The 17 sulfur vacancies in crystals that contain sulfur in the table were treated with r2SCAN+D3(BJ) in GPAW 26.7.0, and their defect formation energy and gap between filled and empty levels are given as calculated.

```
crystal     crystal structure                                      defect  defect formation energy (eV)  gap between filled and empty levels (eV)
BiSBr                    Pnma                 S vacancy, cell of 23 atoms                           1.8                                     1.813
Ga2SeS                    R3m                 S vacancy, cell of 27 atoms                           3.6                                     0.934
HfSnS4                   P3m1   S vacancy (site 1 of 4), cell of 23 atoms                           2.2                                     0.842
W4SeS7                     Cm   S vacancy (site 5 of 7), cell of 23 atoms                           3.5                                     0.624
PtSnS4                  P-3m1  S vacancy (next to 3 Pt), cell of 23 atoms                           2.4                                     0.622
Hf2Pt2SeS7                 Cm   S vacancy (site 3 of 7), cell of 23 atoms                           2.0                                     0.605
Ga4Se3S                  P3m1                 S vacancy, cell of 31 atoms                           3.7                                     0.500
WMo3SeS7                   Cm   S vacancy (site 6 of 7), cell of 23 atoms                           3.6                                     0.371
Mo4Se5S3                   Cm   S vacancy (site 3 of 3), cell of 23 atoms                           3.5                                     0.288
NbGaSe2S2                  Pm   S vacancy (2-fold site), cell of 23 atoms                           1.3                                     0.185
PtSnSe2S2                P3m1  S vacancy (next to 3 Pt), cell of 23 atoms                           2.3                                     0.128
Hf3TiS8                  P2/m   S vacancy (site 2 of 3), cell of 23 atoms                           3.2                                     0.100
Mo2Se3S                  P3m1                 S vacancy, cell of 23 atoms                           3.7                                     0.071
WMoSe2S2                 P3m1   S vacancy (site 4 of 4), cell of 35 atoms                           3.7                                     0.034
Mo2TeSe2S                P3m1                 S vacancy, cell of 23 atoms                           3.7                                     0.000
HfS2                CdI2 type                 S vacancy, cell of 26 atoms                           1.7                                     0.000
Mo4Te3S5                   Cm   S vacancy (site 5 of 5), cell of 23 atoms                           3.5                                     0.000
```

Knowing the gap between filled and empty levels of a crystal in this set says little about its defect formation energy.

Energies are for neutral defects, with the pure elements as the source and sink of exchanged atoms.